## Band gaps of crystals that contain silicon

Here we give the band gaps of 11 crystals that contain silicon. The values come from HSE06 calculations in PySCF 2.15.1. Before these calculations, all structures had been relaxed with PBE. Unlike the other columns, the mean atomic mass follows directly from the formula.

| crystal | band gap (eV) | mean atomic mass (u) |
|---|---|---|
| Si7C (P-4m2) | 0.4 | 26.08 |
| Si2Sn (P3m1) | 0.6 | 58.29 |
| Si7Ge (P-4m2) | 1.2 | 33.65 |
| Si2TeS3 (C2) | 2.9 | 46.66 |
| Si7Ge (P-43m) | 1.1 | 33.65 |
| SiGe (Pm) | 0.8 | 50.36 |
| Si3Ge3SnC (Cm) | 0.0 | 54.11 |
| Si3Sn (P3m1) | 0.6 | 50.74 |
| SiSn (Imm2) | 0.2 | 73.40 |
| SiGeO4 (F-43m) | 6.0 | 27.45 |
| SiC (wurtzite) | 3.3 | 20.05 |

- The table shows a trend. When the band gap is larger, the mean atomic mass is mostly lower.
- Among the departures from this tendency is Si2TeS3. Its band gap of 2.9 eV exceeds the 0.4 eV of Si7C, whereas its mean atomic mass (46.66 u) is higher than the 26.08 u found for Si7C.
- The mean band gap is 0.3 eV for the 4 crystals that contain tin, and 2.2 eV for the rest.
- The band gap is largest for SiGeO4 (6.0 eV) and smallest for Si3Ge3SnC (0.0 eV).